For 11 crystals that contain titanium, maximum zone-centre phonon frequency without LO shift and elastic constant C33 were calculated with MACE-MPA-0 using MACE. The results are given below.

| crystal | max. phonon at Γ, no LO shift (cm⁻¹) | C33 (GPa) |
|---|---|---|
| TiRu6Mo (P-6m2) | 199.45 | 463 |
| Ti4FeCoIr2 (R-3m) | 263.41 | 291 |
| TiNbVCo9 (P4mm) | 280.06 | 291 |
| TiAlNi (P3m1) | 293.06 | 237 |
| TiCdSeO2 (P4/mmm) | 403.60 | 95 |
| TiNbSiC (P4/mmm) | 439.61 | 340 |
| Ti2NbMoN4 (P4/mmm) | 512.00 | 436 |
| TiMoN (I-4m2) | 592.38 | 174 |
| TiNbN2 (P321) | 627.54 | 525 |
| Ti2AgSbO6 (R3) | 679.95 | 18 |
| NaTi2BiO6 (P4/mmm) | 774.64 | 314 |

The highest maximum zone-centre phonon frequency without LO shift in the table belongs to NaTi2BiO6 (774.64 cm⁻¹), the lowest to TiRu6Mo (199.45 cm⁻¹). Sorting the entries by elastic constant C33 does not produce any clear trend in maximum zone-centre phonon frequency without LO shift. The 3 crystals that contain oxygen have a mean maximum zone-centre phonon frequency without LO shift of 619.40 cm⁻¹. For the others the mean is 400.94 cm⁻¹.